10 films with (0001) faces, ionisation energy, band gap and electron affinity. All values calculated with HSEsol in VASP. Before these calculations, all structures had been relaxed with PBEsol.

```
crystal	crystal structure	film	ionisation energy (eV)	band gap (eV)	electron affinity (eV)
Al2O3(0001)	R-3c	6.5 Å	8.428	6.8	1.646
MgGeO3(0001)	R-3	18.3 Å	7.150	5.5	1.618
SiO2(0001)	P3_121	12.7 Å	9.660	5.4	4.290
Gd2O3(0001)	–	12 Å, O at the surface	7.077	5.2	1.909
SnO2(0001)	P3_221	10.4 Å	8.628	3.3	5.309
Gd2SeO2(0001)	–	12 Å, Se at the surface	7.035	1.7	5.333
SrCd2As2(0001)	P-3m1	7.3 Å	4.582	1.0	3.553
Sn3N4(0001)	P6_3/m	6.9 Å	5.917	0.9	5.022
Ge(0001)	P6_3/mmc	13.1 Å, H-capped	4.741	0.9	3.871
Li2MgPb(0001)	P6_3/mmc	4.3 Å	3.059	0.7	2.328
```

SiO2(0001) has the highest ionisation energy in the table (9.660 eV), Li2MgPb(0001) the lowest (3.059 eV). The table shows a tendency toward a higher ionisation energy in crystals with a larger band gap. Al2O3(0001) and SiO2(0001) depart from this. The band gap of Al2O3(0001) is larger (6.8 eV against 5.4 eV), but its ionisation energy is lower (8.428 eV against 9.660 eV). The mean ionisation energy is 7.996 eV among the 6 crystals that contain oxygen and 4.575 eV among the others.